For 15 crystals of four elements, the table shows formation energy, maximum zone-centre phonon frequency without LO shift, volume per atom and minimum optical phonon frequency. These are results of PET-MAD-S 1.6 calculations run in UPET 0.3.1.

```
crystal      structure  formation energy (eV/atom)  max. phonon at Γ, no LO shift (cm⁻¹)  volume per atom (Å³)  min. optical phonon at Γ (cm⁻¹)
TiNbCN              Cm                       -1.26                                643.70                10.492                              133
Li2MgGe2Sn         R3m                       -0.27                                321.27                21.101                               63
Zr2Hf2PC3         R-3m                       -1.19                                602.55                14.100                               83
CaMgNF           I-4m2                       -2.06                                549.83                13.352                               38
Zn2Cd2HgSe5       P3m1                       -0.68                                230.19                26.534                               14
KTlAs2F12          P-1                       -2.51                                725.57                14.489                               42
BaCaCu2Si2        Pmm2                       -0.34                                328.15                22.758                               92
NbV3C2N2          Pmm2                       -0.86                                736.27                 9.454                              229
ZrVSnC            Pmm2                        0.59                                676.90                19.025                              -82
Zn2BeSeS2         P3m1                       -0.98                                604.49                18.855                               61
Cs2SeBrF6        Fm-3m                       -2.07                                462.71                22.627                              -38
SrBIF4           F-43m                       -3.04                               1006.53                17.508                               12
Hf2TiTaN2         Amm2                       -1.31                                588.71                14.044                              -27
ZrIr3Si3Ge          Pm                       -0.62                                440.13                15.744                               45
GaIn5SbAs5        P3m1                       -0.33                                246.02                28.521                               27
```

The smallest volume per atom is that of NbV3C2N2, 9.454 Å³. The largest is that of GaIn5SbAs5, 28.521 Å³. Broadly, as the volume per atom rises here, the maximum zone-centre phonon frequency without LO shift falls. Not every pair follows the tendency. ZrVSnC has a larger volume per atom than CaMgNF (19.025 Å³ and 13.352 Å³), but its maximum zone-centre phonon frequency without LO shift is higher (676.90 cm⁻¹ and 549.83 cm⁻¹). Imaginary frequencies are given as negative numbers in the table. One such value is enough to show the structure is unstable in this form.